**Films with (110) faces, calculated ionisation energy and mean nearest-neighbour distance**

Quantum ESPRESSO calculations with PBE gave the ionisation energy and mean nearest-neighbour distance of the 9 films with (110) faces tabulated below.

```
crystal       crystal structure    film  ionisation energy (eV)  mean nearest-neighbour distance (Å)
SnS(110)                   Pnma   9.5 Å                   5.159                                2.556
ScInN2(110)              P4/mmm   9.2 Å                   3.856                                2.231
SnPb2S3(110)             I4/mmm   8.9 Å                   4.258                                2.866
MgZnO2(110)              P4/mmm   4.3 Å                   4.662                                2.128
BaS(110)              rock salt  13.7 Å                   3.852                                3.090
MgO(110)              rock salt  16.5 Å                   4.666                                2.085
AlN(110)            zinc blende   7.8 Å                   5.454                                1.853
TiO2(110)                rutile  13.1 Å                   7.362                                1.875
SrTe(110)             rock salt   7.1 Å                   3.797                                3.303
```

TiO2(110) has the highest ionisation energy in the table (7.362 eV), SrTe(110) the lowest ionisation energy (3.797 eV). Where the ionisation energy is higher, the mean nearest-neighbour distance is mostly smaller. Against this, SnS(110) has a higher ionisation energy than MgZnO2(110) (5.159 eV against 4.662 eV) but a larger mean nearest-neighbour distance (2.556 Å against 2.128 Å). Of the crystals, 3 contain oxygen. Their mean ionisation energy is 5.563 eV, against 4.396 eV for the rest.